Calculated density, formation energy, mean nearest-neighbour distance and band gap for crystals that contain oxygen

VASP was used to calculate the density, formation energy, mean nearest-neighbour distance and band gap of 9 crystals that contain oxygen with LDA, and the results were entered in the table.

```
crystal,structure,density (g/cm³),formation energy (eV/atom),mean nearest-neighbour distance (Å),band gap (eV)
Y2O3,R-3c,5.38,-3.9499,2.2079,4.38
GdGaO3,R3c,8.41,-3.0647,1.9962,2.93
CsRb3WSeO6,P3,4.70,-1.8504,2.1088,2.34
MgTiO3,I4/mcm,3.97,-3.1299,1.9651,2.10
BaSrZrPdO6,F-43m,6.71,-2.8084,2.1425,1.36
TiIr3O8,C2/m,10.00,-1.7227,1.9475,0.00
BiFeO3,cubic perovskite,9.72,-1.4504,2.0391,0.00
LuFeAsO,P4/nmm,9.68,-2.1156,2.2112,0.00
Zn5CdS3O3,P3m1,5.16,-1.1239,2.0576,0.00
```

The crystals with the higher formation energy generally had the smaller band gap. The tendency did not hold for CsRb3WSeO6 and BaSrZrPdO6. With a higher formation energy (-1.8504 eV/atom against -2.8084 eV/atom), CsRb3WSeO6 nevertheless had the larger band gap of the two (2.34 eV against 1.36 eV). Zn5CdS3O3 showed the highest formation energy in the table (-1.1239 eV/atom), while the lowest formation energy, -3.9499 eV/atom, was found for Y2O3.